## Calculated volume per atom and formation energy for crystals of space group C2/c

For 10 crystals of space group C2/c I calculated the volume per atom and formation energy with PBE+U, using VASP, and collected the results in the table below.

```
crystal     volume per atom (Å³)  formation energy (eV/atom)
Mn2AlF9                     14.7                       −3.13
SrEu2Ge3O9                  16.6                       −2.71
FeB2O4                       8.4                       −2.46
VAg2F5                      15.0                       −2.24
K3MnGe2O7                   17.9                       −2.08
NaCrSn2O6                   13.1                       −2.06
Nb2CoHg2O8                  13.2                       −1.96
Li3TiNi3O8                   9.4                       −1.91
Cs4Fe2O5                    23.7                       −1.66
NdEuC5                      15.0                        0.28
```

There is no clear trend linking volume per atom and formation energy among the entries here.

These numbers do not show which of the crystals can be made. Some of them have so far only been described on paper.